A table of elastic constant C44, elastic constant C33 and bulk modulus for crystals of four elements

We report the elastic constant C44, elastic constant C33 and bulk modulus of 14 crystals of four elements, calculated at the PBE level with ABINIT 10.8.3.

| crystal | C44 (GPa) | C33 (GPa) | bulk modulus (GPa) |
|---|---|---|---|
| Sr2ZrHfO6 (P4/mmm) | 77.2 | 321.21 | 156.2 |
| CsKICl (R3m) | 8.0 | 17.49 | 11.0 |
| CaSc2CO2 (I4/mmm) | 44.1 | 182.33 | 115.4 |
| Li6BrClO2 (P4/mmm) | 44.6 | 86.93 | 50.7 |
| ScTaPd2Sn2 (R3m) | 49.6 | 199.67 | 121.0 |
| CsRbICl (P4mm) | 2.6 | 10.09 | 8.5 |
| MgZn2SeS2 (P3m1) | 21.5 | 108.27 | 59.8 |
| AlGaSbP (P3m1) | 28.7 | 131.85 | 60.4 |
| AlGaInP3 (P3m1) | 36.3 | 145.28 | 71.8 |
| Ba2ZrHfO6 (P4/mmm) | 89.0 | 300.95 | 152.5 |
| ScSnSe2I (I-4m2) | 7.8 | 68.54 | 36.9 |
| YScInN3 (P3m1) | 77.6 | 324.51 | 168.3 |
| AlGaSbAs (P3m1) | 26.9 | 119.35 | 54.8 |
| ScAl2InN4 (P3m1) | 62.0 | 265.98 | 154.6 |

Where the bulk modulus is higher, the elastic constant C33 is usually higher too. Compared with AlGaSbAs, MgZn2SeS2 has a higher bulk modulus (59.8 GPa versus 54.8 GPa) and yet a lower elastic constant C33 (108.27 GPa versus 119.35 GPa). On average, bulk modulus is 18.8 GPa for the 3 crystals that contain iodine and 106.0 GPa for the rest.